We calculated the distance to the site's neighbours and substitution energy for 8 point defects in crystals that contain oxygen with MACE-MPA-0 in MACE 0.3.16. The results are given in the table.

| crystal | crystal structure | defect | mean distance to neighbours (Å) | substitution energy (eV) |
|---|---|---|---|---|
| BaSrHfTiO6 | I-4 | Ta-doped, cell of 40 atoms | 2.005 | 0.047 |
| Be5SO4 | R3m | Se-doped, cell of 40 atoms | 2.155 | 1.684 |
| Sc2GaInO6 | R3 | Cd-doped, cell of 40 atoms | 2.349 | 1.962 |
| AlInCu2O4 | P2/m | N-doped, cell of 32 atoms | 1.996 | 3.829 |
| Si3Bi2O9 | P6_3/m | S-doped, cell of 28 atoms | 2.130 | 3.890 |
| SrTiO3 | cubic perovskite | Pb-doped, cell of 35 atoms | 2.814 | 4.192 |
| Si2N2O | Cmc2_1 | As-doped, cell of 30 atoms | 2.279 | 6.906 |
| ZrHfO4 | I4_1/a | Cu-doped, cell of 24 atoms | 1.960 | 10.773 |

In this table, the substitution energy and the distance to the site's neighbours showed no clear relation to each other. Reading down the column, we found the highest substitution energy for Cu-doped ZrHfO4 (10.773 eV) and the lowest substitution energy for Ta-doped BaSrHfTiO6 (0.047 eV). The defects were neutral, and their energies were for atoms exchanged with the pure elements.